A comparison of point defects in crystals that contain nitrogen by distance to the site's neighbours, change in volume per atom and substitution energy

I used VASP 6.6.1 with r2SCAN to calculate the distance to the site's neighbours, change in volume per atom and substitution energy for 8 point defects in crystals that contain nitrogen. The table gives the values I obtained.

```
crystal   crystal structure                      defect  mean distance to neighbours (Å)  change in volume (%)  substitution energy (eV)
BN              zinc blende  Hg-doped, cell of 54 atoms                            1.968                  5.78                    15.264
ScAl5N6                C2/m   C-doped, cell of 36 atoms                            2.085                  0.88                     4.578
ZrN               rock salt   C-doped, cell of 32 atoms                            2.281                  0.51                     1.416
TaN                 WC type  Hf-doped, cell of 36 atoms                            2.258                  0.51                    -0.379
WN                  WC type  Ru-doped, cell of 36 atoms                            2.356                  0.46                    -0.175
YSc2N3                P-3m1  Zr-doped, cell of 24 atoms                            2.268                  0.07                    -0.260
Zr4Ti4N5              P-4m2   V-doped, cell of 26 atoms                            2.192                 -0.16                     0.710
Na2BrN                P-6m2   O-doped, cell of 32 atoms                            1.654                 -0.69                    -2.035
```

Of all the crystals in the table, Hg-doped BN has the highest substitution energy (15.264 eV) and O-doped Na2BrN the lowest (-2.035 eV). In general I found that a higher substitution energy goes together with a larger change in volume per atom, but not in every case. I noticed at least one case that does not fit. With 0.710 eV, the substitution energy of V-doped Zr4Ti4N5 is higher than the -0.379 eV of Hf-doped TaN, but the change in volume per atom of V-doped Zr4Ti4N5 is smaller, at -0.16 % against 0.51 %. For the defects, which are neutral, the energies are calculated with the pure elements as the source and sink of atoms.